**Static permittivity, volume per atom and electronic permittivity in crystals of three elements**

The static permittivity, volume per atom and electronic permittivity of 6 crystals of three elements were calculated with PBEsol in the unnamed code and are tabulated below.

```
crystal         static relative permittivity  volume per atom (Å³)  electronic relative permittivity
AlCuS2 (I-42d)                           8.8                 18.05                               6.9
Si3Ge3N8 (C2)                           10.7                 10.43                               5.2
In2SeS2 (Cc)                            13.0                 26.38                               6.9
MgZnO2 (C2/m)                           16.8                  9.53                               4.3
ThTi2O6 (C2/c)                          34.2                 11.96                               5.8
NaBiS2 (R-3m)                           39.0                 23.46                               8.6
```

Electronic permittivity and volume per atom tend to rise together, a higher electronic permittivity mostly going with a larger volume per atom. The tendency does not hold for NaBiS2 and In2SeS2: the electronic permittivity of NaBiS2 is higher (8.6 against 6.9), while its volume per atom is smaller (23.46 Å³ against 26.38 Å³). Averaged over the 3 crystals that contain sulfur, the volume per atom is 22.63 Å³, compared with 10.64 Å³ for the rest. In2SeS2 has the largest volume per atom in the table, at 26.38 Å³, and MgZnO2 the smallest, at 9.53 Å³.